Calculated density of states near the Fermi level, degree of spin polarisation near the Fermi level, maximum atomic spin moment and Fermi velocity for crystals of two elements

This covers 7 crystals of two elements. For each one the table gives density of states near the Fermi level, degree of spin polarisation near the Fermi level, maximum atomic spin moment and Fermi velocity, calculated with PW91 in ABINIT. Before these runs, the structures were relaxed with a different method, PBE.

```
crystal    structure  DOS within 0.2 eV of the Fermi level (states/eV per atom)  degree of spin polarisation (%)  max. spin moment of an atom (μB)  mean Fermi velocity (×10⁵ m/s)
TiW           P4/mmm                                                        1.2                             2.53                               0.3                           3.914
FeNi          P4/mmm                                                        0.6                            49.01                               2.7                           4.586
TiS      zinc blende                                                        1.3                            54.94                               0.6                           2.543
FeCo       CsCl type                                                        0.7                            57.48                               2.8                           3.622
FeNi            R-3m                                                        0.9                            64.24                               2.6                           3.452
FeNi       CsCl type                                                        1.6                            78.91                               2.8                           2.737
CoPt       CsCl type                                                        1.7                            87.10                               2.0                           2.396
```

CoPt has the highest degree of spin polarisation near the Fermi level, at 87.10 %. TiW has the lowest, at 2.53 %. There is a rough inverse trend. A higher Fermi velocity mostly comes with a lower degree of spin polarisation near the Fermi level. The trend breaks for FeNi (R-3m) and TiS. Their Fermi velocities are 3.452 ×10⁵ m/s and 2.543 ×10⁵ m/s, their degrees of spin polarisation near the Fermi level 64.24 % and 54.94 %. So FeNi (R-3m) has the higher Fermi velocity but a higher degree of spin polarisation near the Fermi level.